## The formation energy, band gap, mean nearest-neighbour distance and density of crystals that contain chlorine from calculation

This table holds calculated formation energy, band gap, mean nearest-neighbour distance and density for 9 crystals that contain chlorine. The calculations used PBEsol and were run in ABINIT.

| crystal | structure | formation energy (eV/atom) | band gap (eV) | mean nearest-neighbour distance (Å) | density (g/cm³) |
|---|---|---|---|---|---|
| Ca3PCl3 | Pm-3m | -2.084 | 1.66 | 2.8096 | 2.410 |
| CsRbScTlCl6 | F-43m | -1.925 | 3.26 | 2.7982 | 3.480 |
| Cs2ZrCl6 | Fm-3m | -2.092 | 3.64 | 2.7327 | 3.352 |
| CsRbZrCl6 | F-43m | -2.066 | 3.58 | 2.7189 | 3.225 |
| Li4ICl3 | Pm-3m | -1.695 | 5.26 | 2.6734 | 2.836 |
| BaBiClO2 | Cmcm | -2.052 | 3.20 | 2.5030 | 6.375 |
| CsClO3 | P2_1/m | -0.851 | 5.50 | 1.8219 | 3.228 |
| Li4H8BrCl3O4 | Pm | -1.420 | 5.07 | 1.4302 | 2.128 |
| LiH2ClO | Cmcm | -1.440 | 5.51 | 1.4195 | 1.862 |

The mean nearest-neighbour distance and the formation energy tend to move in opposite directions in this set. An exception to this is CsRbScTlCl6. Its mean nearest-neighbour distance (2.7982 Å) is larger than that of CsRbZrCl6 (2.7189 Å), yet its formation energy (-1.925 eV/atom) is higher than the -2.066 eV/atom of CsRbZrCl6.

I expect the band gaps from PBEsol to be smaller than measured ones, as is usual for this method.